Crystals that contain oxygen: calculated densities

Here we look at 9 crystals that contain oxygen. Their densities, as listed below, are results of calculations with PBE, performed in VASP. We should point out that the mean atomic mass is simply obtained from the formula and was not calculated.

| crystal | structure | density (g/cm³) | mean atomic mass (u) |
|---|---|---|---|
| LaTaO4 | P2_1/c | 7.6 | 64 |
| Pb4Bi2O9 | P-3m1 | 9.1 | 93 |
| LiGaO2 | P4/mmm | 5.2 | 27 |
| MgHfO3 | P4/mbm | 6.7 | 50 |
| Cs2NbSbO6 | P4/mmm | 6.6 | 58 |
| AlAu2PbO4 | P-6m2 | 10.1 | 87 |
| Na2CuGe2O6 | P2_1/c | 3.6 | 32 |
| Zn2CdO3 | R3 | 5.8 | 49 |
| MgZn2O3 | Ama2 | 3.7 | 34 |

In most cases, a crystal whose mean atomic mass is higher also has a density that is higher. The trend does not hold for Pb4Bi2O9 and AlAu2PbO4. Although the mean atomic mass of Pb4Bi2O9 is higher (93 u compared with 87 u), its density of 9.1 g/cm³ is lower than the 10.1 g/cm³ of AlAu2PbO4. Density is mean atomic mass over volume per atom, and both quantities matter. The atoms of Pb4Bi2O9 are heavier than those of AlAu2PbO4, but they also occupy more space, 16.9 Å³ against 14.2 Å³. This larger volume per atom is what makes Pb4Bi2O9 the less dense of the two. Among these crystals, the density is highest for AlAu2PbO4 and lowest for Na2CuGe2O6, with values of 10.1 g/cm³ and 3.6 g/cm³ respectively. Because PBE usually gives slightly larger volumes than are measured, the densities it gives are slightly too low.